For 14 crystals that contain beryllium, the minimum direct gap, birefringence, maximum zone-centre phonon frequency without LO shift and effective hole mass were calculated with r2SCAN in the unnamed plane-wave code and are given in the table.

| crystal | minimum direct gap (eV) | birefringence, extraordinary less ordinary index | max. phonon at Γ, no LO shift (cm⁻¹) | hole mass (mₑ) |
|---|---|---|---|---|
| Mg4BeSe5 (I-4) | 3.457 | 0.002 | 435.9 | 0.53 |
| Zn4BeSe5 (I-4) | 2.351 | 0.003 | 455.9 | 0.32 |
| Be5CdTe6 (P31m) | 2.752 | 0.021 | 476.9 | 0.35 |
| Zn3BeS4 (P-43m) | 3.394 | 0.000 | 489.9 | 0.48 |
| Li2BeSnS4 (I-4) | 3.036 | 0.079 | 509.4 | 0.67 |
| Zn2BeSe2S (P3m1) | 2.534 | 0.009 | 533.1 | 0.36 |
| Be2InCuS4 (I-42m) | 2.060 | 0.059 | 547.1 | 0.61 |
| Be2GaCuS4 (I-42m) | 2.800 | 0.021 | 557.5 | 0.66 |
| BeS (zinc blende) | 6.234 | 0.000 | 564.0 | 0.47 |
| ZnBeS2 (R3m) | 3.864 | 0.029 | 570.7 | 0.49 |
| ZnBe3SeS3 (R3m) | 3.307 | 0.020 | 620.1 | 0.46 |
| Be4CdSe2S3 (R3m) | 2.579 | 0.073 | 641.0 | 0.70 |
| Be4Se3O (P-43m) | 2.184 | 0.000 | 657.1 | 0.47 |
| ZnBeGe2N4 (I-4) | 2.905 | 0.030 | 764.5 | 0.52 |

No clear trend links the minimum direct gap to the birefringence here. The minimum direct gap is almost equal for Zn2BeSe2S and Be4CdSe2S3, at 2.534 eV and 2.579 eV. Their birefringences differ clearly, at 0.009 and 0.073.